## Crystals that contain copper: density and density of states near the Fermi level

The following table collects density and density of states near the Fermi level for 7 crystals that contain copper. These are calculated values, obtained with rSCAN using VASP 6.6.1. The column with the mean atomic mass is not calculated. Its values follow from the formula of each crystal.

```
crystal   structure  density (g/cm³)  mean atomic mass (u)  DOS within 0.2 eV of the Fermi level (states/eV per atom)
CuAuSnBi       P3m1            10.95                   147                                                        0.4
Al2CuAg       P-6m2             6.30                    56                                                        0.2
Cu3Sn          Pmmn             9.15                    77                                                        0.3
ZnCu      CsCl type             8.59                    64                                                        0.2
NiCu2Sn          Pm             9.40                    76                                                        0.4
CuO       rock salt             7.20                    40                                                        0.7
VCu       CsCl type             7.53                    57                                                        0.8
```

If we compare the density with the mean atomic mass, we see a general tendency for a higher density to come with a higher mean atomic mass. An exception is NiCu2Sn. Its density (9.40 g/cm³) is higher than that of Cu3Sn (9.15 g/cm³), while its mean atomic mass (76 u) is lower than that of Cu3Sn (77 u).